GPAW 26.7.0 was used with PBE for all entries. The table holds maximum atomic spin moment and mean nearest-neighbour distance. It covers 8 films with (10-10) faces.

```
crystal          crystal structure                     film  max. spin moment of an atom (μB)  mean nearest-neighbour distance (Å)
MnBi(10-10)              NiAs type                   11.2 Å                               3.5                                 2.82
FeGe(10-10)                 P6/mmm                   11.5 Å                               1.9                                 2.44
Fe3Si2Ge(10-10)                  –   7 Å, Ge at the surface                               1.6                                 2.36
RbMnBr3(10-10)            P6_3/mmc                   13.2 Å                               4.3                                 2.88
Zn3NiO4(10-10)                   –  11 Å, Ni at the surface                               1.5                                 1.94
Fe2Ni(10-10)                 P-3m1                   14.0 Å                               2.8                                 2.42
CrTe(10-10)              NiAs type                    7.2 Å                               3.5                                 2.82
NiCu(10-10)                   R-3m                    5.1 Å                               0.6                                 2.45
```

- The maximum atomic spin moment tends to follow the mean nearest-neighbour distance. Crystals whose mean nearest-neighbour distance is larger mostly have a maximum atomic spin moment that is larger.
- Not every pair fits. NiCu(10-10) has the larger mean nearest-neighbour distance, 2.45 Å compared with 2.36 Å for Fe3Si2Ge(10-10). Its maximum atomic spin moment, 0.6 μB, is smaller than the 1.6 μB of Fe3Si2Ge(10-10).
- Averages help here. The 3 crystals that contain nickel reach a mean maximum atomic spin moment of 1.6 μB. The rest give a mean of 3.0 μB.